On the substitution energy and change in volume per atom of bromine-doped crystals

For 8 bromine-doped crystals, the substitution energy and change in volume per atom were calculated in VASP with PBE+D3(BJ), and the table collects the results.

| crystal | crystal structure | defect | substitution energy (eV) | change in volume (%) |
|---|---|---|---|---|
| PtO2 | CdI2 type | Br-doped, cell of 27 atoms | 2.025 | 11.56 |
| W4TeS7 | P3m1 | Br-doped, cell of 36 atoms | 2.024 | 1.03 |
| Sb4Te3S3 | Cm | Br-doped, cell of 30 atoms | −0.265 | 0.90 |
| ScSbTeSe2 | R3m | Br-doped, cell of 35 atoms | 0.429 | 0.36 |
| Al4TeSe2S | P3m1 | Br-doped, cell of 32 atoms | 0.676 | 0.16 |
| Hf4TeSe7 | Pm | Br-doped, cell of 24 atoms | −0.192 | 0.07 |
| Sc2CuSeS3 | P-6m2 | Br-doped, cell of 28 atoms | 0.411 | −0.23 |
| TiIN | Pmmn | Br-doped, cell of 24 atoms | −0.503 | −1.05 |

Where the change in volume per atom was larger, the substitution energy was usually higher too. One exception was Br-doped Sb4Te3S3: its change in volume per atom was larger than that of Br-doped Al4TeSe2S (0.90 % against 0.16 %), yet its substitution energy was lower (−0.265 eV against 0.676 eV). The smallest change in volume per atom in the table belonged to Br-doped TiIN (−1.05 %), the largest to Br-doped PtO2 (11.56 %).